# Effective hole mass, band gap, minimum optical phonon frequency and mean nearest-neighbour distance of crystals of four elements

This table holds 7 crystals of four elements. Each row gives the effective hole mass, band gap, minimum optical phonon frequency and mean nearest-neighbour distance, calculated with PBEsol in the unnamed code.

```
crystal	hole mass (mₑ)	band gap (eV)	min. optical phonon at Γ (cm⁻¹)	mean nearest-neighbour distance (Å)
CaCdSn2P4 (I-4)	0.3	0.76	56.11	2.55
SrMnSO6 (P312)	2.5	0.85	131.35	1.79
ZnAlAsS (R3m)	0.3	1.18	68.76	2.36
Al3Ga2AsP4 (R3m)	0.3	1.27	54.83	2.37
ScAl2InO6 (I-42m)	1.0	1.72	-287.57	1.92
Zr2TiGe3O9 (Amm2)	0.8	2.36	-217.33	1.91
LuYSc2O6 (Imm2)	1.1	3.39	-106.34	2.09
```

The minimum optical phonon frequency of SrMnSO6 is 131.35 cm⁻¹. This is the highest value here. The lowest value belongs to ScAl2InO6, at −287.57 cm⁻¹. Crystals with a higher minimum optical phonon frequency mostly have a smaller band gap. An exception is LuYSc2O6 against ScAl2InO6. Its minimum optical phonon frequency is higher (−106.34 cm⁻¹ against −287.57 cm⁻¹), yet its band gap is larger (3.39 eV against 1.72 eV). Group the crystals. Those that contain oxygen (4 of them) average −119.97 cm⁻¹ in minimum optical phonon frequency. The remaining ones average 59.90 cm⁻¹.

A negative entry here does not describe a real negative frequency. It represents an imaginary frequency. When one appears, the structure is not stable in this form.